Below are the longitudinal speed of sound, lattice parameter a, formation energy and bulk modulus for 14 crystals of space group I-42m that contain selenium. I computed every value with PET-OMAD-S in UPET.

| crystal | longitudinal speed of sound (km/s) | a (Å) | formation energy (eV/atom) | bulk modulus (GPa) |
|---|---|---|---|---|
| Mg2AlAgSe4 | 4.203 | 5.9327 | -0.893 | 51.61 |
| Mg2AlCuSe4 | 4.513 | 5.7290 | -0.892 | 55.71 |
| LiZn2InSe4 | 3.853 | 5.7441 | -0.750 | 46.47 |
| Zn4TeSeS2 | 4.522 | 5.6091 | -0.647 | 63.78 |
| Zn2AlAgSe4 | 4.230 | 5.7553 | -0.615 | 61.47 |
| AlInTl2Se4 | 2.655 | 7.9811 | -0.597 | 29.63 |
| AlCd2AgSe4 | 3.773 | 5.9985 | -0.568 | 54.07 |
| MgAg2SnSe4 | 3.615 | 5.9397 | -0.440 | 49.73 |
| AlAgHg2Se4 | 3.351 | 6.0173 | -0.383 | 54.10 |
| Cu2ZnSnSe4 | 4.069 | 5.6575 | -0.365 | 63.16 |
| ZnCu2GeSe4 | 4.254 | 5.5517 | -0.340 | 66.88 |
| NbCu3Se4 | 4.008 | 5.5416 | -0.317 | 75.10 |
| BeAg2SnSe4 | 3.739 | 5.5461 | -0.314 | 57.21 |
| Cu2HgSiSe4 | 3.923 | 5.6910 | -0.280 | 66.87 |

The bulk modulus runs from 29.63 GPa for AlInTl2Se4 up to 75.10 GPa for NbCu3Se4. As a rough rule, a higher bulk modulus comes with a smaller lattice parameter a in these crystals. I note AlAgHg2Se4 as an exception. Against LiZn2InSe4, it has the higher bulk modulus (54.10 GPa against 46.47 GPa), while its lattice parameter a is larger (6.0173 Å against 5.7441 Å). There is one more case of this kind. Although the bulk modulus of Cu2HgSiSe4 (66.87 GPa) is higher than that of BeAg2SnSe4 (57.21 GPa), the lattice parameter a of Cu2HgSiSe4 is larger, 5.6910 Å compared with 5.5461 Å for BeAg2SnSe4. Mean bulk modulus: 65.54 GPa over the 5 crystals that contain copper, 52.01 GPa over all others.